Crystals that contain aluminium and their elastic constant C11, density, Young's modulus and elastic constant C44

Here we have 15 crystals that contain aluminium, and for each one the table lists the elastic constant C11, density, Young's modulus and elastic constant C44, which we calculated with SevenNet-0 in SevenNet.

| crystal | structure | C11 (GPa) | density (g/cm³) | Young's modulus (GPa) | C44 (GPa) |
|---|---|---|---|---|---|
| Al3Ga2As5 | R3m | 110.46 | 4.2 | 80.23 | 28 |
| AlInCo2Cu2 | P3m1 | 207.73 | 7.7 | 112.17 | 46 |
| AlP | zinc blende | 114.25 | 2.3 | 82.26 | 39 |
| AlCuIr | P3m1 | 284.30 | 11.6 | 132.22 | 39 |
| TaMnAlCo | F-43m | 241.28 | 10.0 | 150.41 | 75 |
| MnAlInCu | P4mm | 115.83 | 7.1 | 49.88 | 11 |
| AlIn2SbAs2 | P3m1 | 68.57 | 4.9 | 43.31 | 13 |
| Al3AsP2 | P3m1 | 134.01 | 2.8 | 92.18 | 31 |
| Al3CoCu | P3m1 | 171.36 | 4.8 | 109.81 | 38 |
| Sc2AlGaO6 | P-6m2 | 280.91 | 4.3 | 222.60 | 111 |
| AlInAs2 | P-4m2 | 89.20 | 4.6 | 60.69 | 27 |
| Al5Ni3CuRh | P4mm | 180.09 | 6.3 | 88.67 | 44 |
| AlAs | wurtzite | 114.73 | 3.6 | 87.03 | 31 |
| AlGaB2N4 | P3m1 | 394.44 | 4.3 | 297.56 | 101 |
| AlAuSe2 | R3m | 87.10 | 5.9 | 20.67 | 4 |

Now compare Young's modulus with elastic constant C11: crystals with a higher Young's modulus mostly have a higher elastic constant C11 too. Against the trend, Al3Ga2As5 has a higher Young's modulus than MnAlInCu, 80.23 GPa against 49.88 GPa, and an elastic constant C11 that is lower, 110.46 GPa against 115.83 GPa. For elastic constant C11, the two ends are AlGaB2N4 at 394.44 GPa and AlIn2SbAs2 at 68.57 GPa. The 3 crystals that contain gallium have a mean elastic constant C11 of 261.94 GPa, and the rest have one of 150.70 GPa.